For 8 crystals of three elements, the effective hole mass, minimum direct gap and effective electron mass were calculated with PBE+rVV10L using VASP, and the results are given in the table. The calculations were carried out on structures that had already been relaxed with PBEsol.

```
crystal  structure  hole mass (mₑ)  minimum direct gap (eV)  electron mass (mₑ)
Ge2CO6          C2            3.57                      3.8               0.514
Li3PO4      I4/mmm            1.44                      3.4               1.058
Li3SbO4     I4/mmm            1.24                      2.3               0.588
NbAlO4      Pmn2_1            0.99                      2.5               1.259
ZrSiC2         R3m            0.78                      1.0               0.489
Sc4GaN5       R-3m            0.63                      1.3               0.300
NbBiO4        Cmmm            0.34                      1.3               0.505
Zr3HfS8       C2/c            0.33                      0.9               0.738
```

- Crystals with a larger minimum direct gap tend to have a larger effective hole mass as well.
- An exception to this tendency is provided by NbBiO4 and ZrSiC2: NbBiO4 has the larger minimum direct gap of the two (1.3 eV against 1.0 eV), yet its effective hole mass (0.34 mₑ) is smaller than that of ZrSiC2 (0.78 mₑ).
- The 5 crystals that contain oxygen have a mean minimum direct gap of 2.7 eV, compared with 1.1 eV for the remaining crystals.
- The largest minimum direct gap in the table is found for Ge2CO6 (3.8 eV), and the smallest minimum direct gap for Zr3HfS8 (0.9 eV).